Distance to the site's neighbours and change in volume per atom for point defects in crystals that contain arsenic: calculated values

Here we have 17 point defects in crystals that contain arsenic. Their distance to the site's neighbours and change in volume per atom were computed with MACE-MPA-0, using MACE 0.3.16.

| crystal | crystal structure | defect | mean distance to neighbours (Å) | change in volume (%) |
|---|---|---|---|---|
| Al2InAs3 | C222 | P-doped, cell of 24 atoms | 2.4477 | -1.015 |
| GaAs | zinc blende | Fe-doped, cell of 32 atoms | 2.4024 | -0.756 |
| Al4SbAs3 | P-42m | 6.25% Si, +1.5% biaxial strain in the (001) plane | 2.4838 | -0.629 |
| Sr4As2O | I4/mmm | Ca-doped, cell of 35 atoms | 2.6983 | -0.553 |
| Ba2NaLiAs2 | P-62m | Se-doped, cell of 36 atoms | 3.3602 | -0.091 |
| Al2In2SbAs3 | R3m | Ga-doped, cell of 32 atoms | 2.6109 | 0.024 |
| AlIn4As3P2 | R3m | 8.33% Cd | 2.6226 | 0.079 |
| Al2GaIn2As5 | R3m | Pb-doped, cell of 30 atoms | 2.7311 | 0.894 |
| Al2AsP | R3m | Hg-doped, +4.5% biaxial strain in the (0001) plane, cell of 28 atoms | 2.6730 | 1.139 |
| Al5AsP4 | R3m | 20% Ge | 2.4468 | 1.597 |
| GaIn2SbAs2 | P3m1 | 25% Sn | 2.7305 | 1.791 |
| Ca4As2O | I4/mmm | 10% Sn | 3.2683 | 1.854 |
| ThSc3As4 | Pm-3m | 12.5% Sn | 2.9477 | 2.066 |
| AlGaInAs3 | P3m1 | Hg-doped, cell of 24 atoms | 2.6621 | 2.115 |
| Al2GaAs3 | P3m1 | Mg-doped, cell of 24 atoms | 2.5827 | 2.174 |
| Al2CuAsSe2 | I-4m2 | Bi-doped, cell of 30 atoms | 2.6776 | 2.329 |
| Al3Ga3As2N4 | Cm | Si-doped, cell of 24 atoms | 2.3663 | 4.178 |

Knowing the change in volume per atom of a crystal here tells you little about its distance to the site's neighbours.